Calculated mean nearest-neighbour distance and formation energy of crystals of three elements

This page collects mean nearest-neighbour distance and formation energy for 11 crystals of three elements. All values come from MACE-MPA-0 calculations in MACE 0.3.16.

| crystal | structure | mean nearest-neighbour distance (Å) | formation energy (eV/atom) |
|---|---|---|---|
| Na2CO3 | C2/m | 1.70 | -1.89 |
| CaHfO2 | R3m | 2.12 | -2.62 |
| RbNbO3 | P4mm | 2.13 | -2.55 |
| Zr2NbN3 | Immm | 2.27 | -1.49 |
| Cu3AsS4 | P-43m | 2.29 | -0.20 |
| V5P4Br4 | Cm | 2.40 | -0.48 |
| Sc2FeS4 | spinel | 2.41 | -1.39 |
| InAgSe2 | I-42d | 2.66 | -0.44 |
| Ga2TeSe | Fmmm | 2.72 | -0.35 |
| HgCdTe2 | Ima2 | 2.88 | -0.34 |
| Ge4SnTe5 | I4/mmm | 2.99 | -0.13 |

At the top of the range for formation energy stands Ge4SnTe5 with -0.13 eV/atom. At the bottom stands CaHfO2 with -2.62 eV/atom. In most cases, a higher formation energy goes together with a larger mean nearest-neighbour distance. The tendency does not hold for Cu3AsS4 and InAgSe2. With -0.20 eV/atom against -0.44 eV/atom, Cu3AsS4 has the higher formation energy, yet its mean nearest-neighbour distance (2.29 Å) is smaller than that of InAgSe2 (2.66 Å). The 3 crystals that contain oxygen have a mean formation energy of -2.35 eV/atom, the others one of -0.60 eV/atom.